Listed below are the minimum direct gaps of 13 crystals of space group C2/m, as calculated with PBE in FLEUR. For the crystal structures, a prior relaxation with r2SCAN was used. The column for mean atomic mass comes straight from the formula of each crystal, not from the calculations.

```
crystal	mean atomic mass (u)	minimum direct gap (eV)
La2AlBiO6	60.98	3.01
ZrSi2GeO8	29.00	3.03
CdBiS2Br	93.08	1.77
Si3SnO8	27.58	3.49
LiAsSe2	59.95	0.46
InCu7O4	51.97	0.60
InCdS2Br	74.25	1.49
La2LuAlO6	57.58	3.95
Pb6Te2SeS3	139.46	0.56
Pb5SeS4	124.32	0.43
Pb4TeSeS2	137.44	0.53
HfTi3O8	37.51	1.97
SiGe3O8	31.16	2.41
```

On the whole, minimum direct gap and mean atomic mass move in opposite directions: where the minimum direct gap is larger, the mean atomic mass tends to be lower. For La2AlBiO6 and InCu7O4 the tendency is reversed: minimum direct gap 3.01 eV against 0.60 eV, mean atomic mass 60.98 u against 51.97 u, so La2AlBiO6 has the larger minimum direct gap but the higher mean atomic mass. In the comparison of CdBiS2Br with LiAsSe2, the tendency breaks down as well. The minimum direct gap is larger for CdBiS2Br (1.77 eV) than for LiAsSe2 (0.46 eV), but the mean atomic mass of CdBiS2Br, 93.08 u, is higher than the 59.95 u found for LiAsSe2. The 4 crystals that contain selenium have a mean minimum direct gap of 0.49 eV. For the others, the mean is 2.41 eV.